Table 1 gives calculated values of degree of spin polarisation near the Fermi level, net spin moment per atom and density of states near the Fermi level for 8 crystals of space group Amm2 that contain tin. The calculations used PBEsol and were run in GPAW 26.7.0. The mean atomic mass is included for reference. It is obtained from the formula rather than computed.

```
crystal     degree of spin polarisation (%)  net moment per atom (μB)  DOS within 0.2 eV of the Fermi level (states/eV per atom)  mean atomic mass (u)
GaFe4Os2Sn                             13.7                       1.2                                                        1.0                  99.0
Fe3Mo3Sn2                               1.4                       0.9                                                        0.6                  86.6
Mn3Ni3Sn2                               7.4                       0.9                                                        0.9                  72.3
Co5AuSn2                               59.3                       0.6                                                        1.4                  91.1
Co3NiSn2                               55.0                       0.4                                                        1.2                  78.8
V3Mn3Sn2                               24.9                       0.4                                                        0.9                  69.4
Co3Cu3Sn2                              36.8                       0.2                                                        0.9                  75.6
ZrCo2SnH6                               7.9                       0.0                                                        0.5                  33.4
```

In most cases, a higher degree of spin polarisation near the Fermi level goes with a higher density of states near the Fermi level. Co3Cu3Sn2 runs against this tendency when compared with GaFe4Os2Sn. Its degree of spin polarisation near the Fermi level is higher, with 36.8 % as opposed to 13.7 %. Its density of states near the Fermi level, however, is lower, with 0.9 states/eV per atom as opposed to 1.0 states/eV per atom.

The degree of spin polarisation near the Fermi level ranges from 1.4 % for Fe3Mo3Sn2 to 59.3 % for Co5AuSn2. A mean degree of spin polarisation near the Fermi level of 39.8 % is found for the 4 crystals that contain cobalt. The other crystals give a mean of 11.8 %.